Gap between filled and empty levels, distance to the site's neighbours and change in volume per atom of point defects in crystals that contain oxygen

Each row gives one of 12 point defects in crystals that contain oxygen. The columns hold the gap between filled and empty levels, distance to the site's neighbours and change in volume per atom, as calculated with HSE06 in the unnamed plane-wave code.

```
crystal  crystal structure                      defect  gap between filled and empty levels (eV)  mean distance to neighbours (Å)  change in volume (%)
RbReO4              I4_1/a  Tc-doped, cell of 48 atoms                                      5.43                           1.6997                  -0.1
SiO2                  C2/c  Ge-doped, cell of 24 atoms                                      7.10                           1.7260                   2.2
TiO2              P4_2/mnm  Sn-doped, cell of 24 atoms                                      3.50                           2.0395                   2.1
Cu2O                 Pn-3m  Rh-doped, cell of 24 atoms                                      1.26                           2.0500                   0.4
CdSbO3                  R3  In-doped, cell of 40 atoms                                      0.00                           2.1916                   0.3
HfO2                P2_1/c  Ce-doped, cell of 24 atoms                                      4.01                           2.2580                   2.9
ZrO2                P2_1/c  Ce-doped, cell of 24 atoms                                      4.04                           2.2597                   2.8
La2O3                P-3m1  Er-doped, cell of 45 atoms                                      5.31                           2.4261                  -1.0
Ca3GeO               Pm-3m   S-doped, cell of 40 atoms                                      0.53                           2.5549                   4.4
BaWO4               I4_1/a  Ca-doped, cell of 24 atoms                                      6.22                           2.6258                  -5.4
SrCaO4                  C2  Ba-doped, cell of 54 atoms                                      5.21                           2.6870                   1.3
SrTiO3              I4/mcm  Ru-doped, cell of 40 atoms                                      2.22                           2.7260                  -1.1
```

Of all entries, Ge-doped SiO2 shows the largest gap between filled and empty levels (7.10 eV). The smallest gap between filled and empty levels belongs to In-doped CdSbO3 (0.00 eV). Knowing the change in volume per atom of a crystal in this table says little about its gap between filled and empty levels.